This table holds calculated values of the change in volume per atom and substitution energy for 8 point defects in crystals that contain ruthenium, obtained with r2SCAN in the unnamed code.

\begin{tabular}{lrrrr}
\hline
crystal & crystal structure & defect & change in volume (\%) & substitution energy (eV) \\
\hline
Sr2RuO4 & I4/mmm & P-doped, cell of 35 atoms & 3.43 & 5.46 \\
RuB2 & Pmmn & Ag-doped, cell of 48 atoms & 0.93 & 4.88 \\
RuO2 & Pa-3 & Cl-doped, cell of 24 atoms & 4.32 & 2.89 \\
Al3Ru2 & I4/mmm & Cd-doped, cell of 45 atoms & 1.04 & 2.61 \\
Ta4Ru3W & I4/mmm & Nb-doped, cell of 32 atoms & 0.03 & 0.23 \\
Al7AgPt5Ru2 & Cm & Si-doped, cell of 45 atoms & 0.31 & 0.04 \\
AlRu & CsCl type & Si-doped, cell of 32 atoms & -0.56 & -0.39 \\
BaRuO3 & R-3m & F-doped, cell of 30 atoms & 0.22 & -1.04 \\
\hline
\end{tabular}

The change in volume per atom is largest for Cl-doped RuO2, at 4.32 %, and smallest for Si-doped AlRu, at -0.56 %. In most cases, a crystal with a higher substitution energy also has a larger change in volume per atom. The tendency does not hold for P-doped Sr2RuO4 and Cl-doped RuO2. With 5.46 eV against 2.89 eV, P-doped Sr2RuO4 has the higher substitution energy, yet its change in volume per atom is smaller: 3.43 % against 4.32 %. Splitting the table, we find a mean change in volume per atom of 2.66 % for the 3 crystals that contain oxygen and of 0.35 % for the rest. Each defect is neutral, and its energy counts the atoms it adds or removes against the pure elements.